Formation energy, volume per atom and density of crystals of space group P3m1 that contain carbon

Using CP2K 2026.2 with rev-vdW-DF2, I obtained formation energy, volume per atom and density for 15 crystals of space group P3m1 that contain carbon. These are listed in the table. Unlike the other values, the mean atomic mass follows from the formula alone.

<table>
<tr><th>crystal</th><th>formation energy (eV/atom)</th><th>mean atomic mass (u)</th><th>volume per atom (Å³)</th><th>density (g/cm³)</th></tr>
<tr><td>Si2SnTe8C</td><td>0.742</td><td>101</td><td>57.1</td><td>2.93</td></tr>
<tr><td>Si2GeC</td><td>0.341</td><td>35</td><td>15.6</td><td>3.75</td></tr>
<tr><td>Si3Ge2C3</td><td>0.243</td><td>33</td><td>14.1</td><td>3.90</td></tr>
<tr><td>NbSi5Ge3C3</td><td>0.168</td><td>41</td><td>15.2</td><td>4.42</td></tr>
<tr><td>NbSi3SnC3</td><td>0.106</td><td>41</td><td>13.6</td><td>5.07</td></tr>
<tr><td>Ge2Sn5C3</td><td>0.765</td><td>77</td><td>21.8</td><td>5.91</td></tr>
<tr><td>HfSi3SnC3</td><td>0.213</td><td>52</td><td>14.3</td><td>6.05</td></tr>
<tr><td>Si4GePb2C5</td><td>0.388</td><td>55</td><td>14.7</td><td>6.21</td></tr>
<tr><td>GeSn6C5</td><td>0.866</td><td>70</td><td>18.6</td><td>6.28</td></tr>
<tr><td>Ge2Sn5C5</td><td>1.248</td><td>67</td><td>17.6</td><td>6.30</td></tr>
<tr><td>Ta2Si4Ge3C3</td><td>0.317</td><td>61</td><td>15.4</td><td>6.55</td></tr>
<tr><td>Hf3Si3Ge2C4</td><td>−0.024</td><td>68</td><td>15.7</td><td>7.19</td></tr>
<tr><td>Ge2Pb5C5</td><td>1.425</td><td>103</td><td>19.9</td><td>8.64</td></tr>
<tr><td>HfVCN</td><td>−1.119</td><td>64</td><td>10.3</td><td>10.34</td></tr>
<tr><td>HfNbCN</td><td>−1.285</td><td>74</td><td>11.4</td><td>10.88</td></tr>
</table>

The largest value of volume per atom in this set, 57.1 Å³, is that of Si2SnTe8C. The smallest, 10.3 Å³, is that of HfVCN. On the whole, a larger volume per atom goes with a higher formation energy in this table. This does not hold for Hf3Si3Ge2C4 and Si3Ge2C3. Although Hf3Si3Ge2C4 has the larger volume per atom (15.7 Å³ against 14.1 Å³), its formation energy of −0.024 eV/atom is lower than that of Si3Ge2C3, 0.243 eV/atom. I record a further deviation for Si2SnTe8C relative to Ge2Sn5C5: the volume per atom of Si2SnTe8C (57.1 Å³) is larger than that of Ge2Sn5C5 (17.6 Å³), whereas the formation energy of Si2SnTe8C (0.742 eV/atom) is lower than that of Ge2Sn5C5 (1.248 eV/atom).